### Calculated values of band gaps for crystals that contain lead

I computed the band gaps of 9 crystals that contain lead at the LDA level with SIESTA 5.4.2, and the table below summarizes the values. Before these calculations, I relaxed all structures with PBE. I derived the mean atomic mass from the chemical formula, not from the calculations.

```
crystal      structure  band gap (eV)  mean atomic mass (u)
YAgPb            P-62m           0.00                   135
Rb2SrPbBr6      P2_1/c           2.50                    95
Ni3SnPbS2         R-3m           0.00                    81
SrAg4PbO4           C2           1.78                    79
Si3Sn2Pb2C3        R3m           0.00                    77
SrHf2PbO6         P4mm           2.92                    75
MnPbS3          P6_3mc           0.00                    72
CaSn2PbO6       P4/mmm           0.73                    58
Sr2ZrPbO6       P4/mmm           0.37                    57
```

I could not identify a clear trend linking the band gaps to the mean atomic masses in this set.